## Table of band gap, ionisation energy and electron affinity for films that contain selenium

In this round I calculated band gap, ionisation energy and electron affinity for 9 films that contain selenium using the unnamed code with r2SCAN+rVV10, and I list the values here. The starting point was a set of structures relaxed earlier with r2SCAN.

| crystal | crystal structure | film | band gap (eV) | ionisation energy (eV) | electron affinity (eV) |
|---|---|---|---|---|---|
| Cd2Hg3Te3Se2(010) | Cm | 9.2 Å | 1.16 | 5.46 | 4.300 |
| CdHg2Te2Se(11-20) | P3m1 | 9.2 Å | 1.14 | 5.38 | 4.237 |
| FeAsSe(100) | P2_1/c | 10.7 Å | 0.27 | 5.11 | 4.847 |
| BeAg2SnSe4(100) | I-4 | 5.9 Å | 0.20 | 5.52 | 5.321 |
| Cu2GeSe3(010) | Cc | 17.9 Å | 0.25 | 4.93 | 4.677 |
| Zn2SeS(11-20) | P3m1 | 9.7 Å | 2.69 | 6.14 | 3.453 |
| MgZnSe2(10-10) | R-3m | 7.7 Å | 0.76 | 5.29 | 4.521 |
| Zn2CdHg3Se3S3(10-10) | P31m | 6.2 Å | 2.04 | 6.20 | 4.160 |
| GaInAg2Se4(100) | I-4 | 15.0 Å | 0.65 | 5.90 | 5.247 |

Broadly, a crystal with a larger electron affinity has a smaller band gap in these results. I note an exception in GaInAg2Se4(100) compared with Cu2GeSe3(010): its electron affinity is larger (5.247 eV versus 4.677 eV), while its band gap is larger (0.65 eV versus 0.25 eV). Averaged over the 3 crystals that contain zinc, the electron affinity is 4.045 eV. For the rest it is 4.771 eV. BeAg2SnSe4(100) comes out with the largest electron affinity in the table, 5.321 eV, while the smallest electron affinity, 3.453 eV, belongs to Zn2SeS(11-20).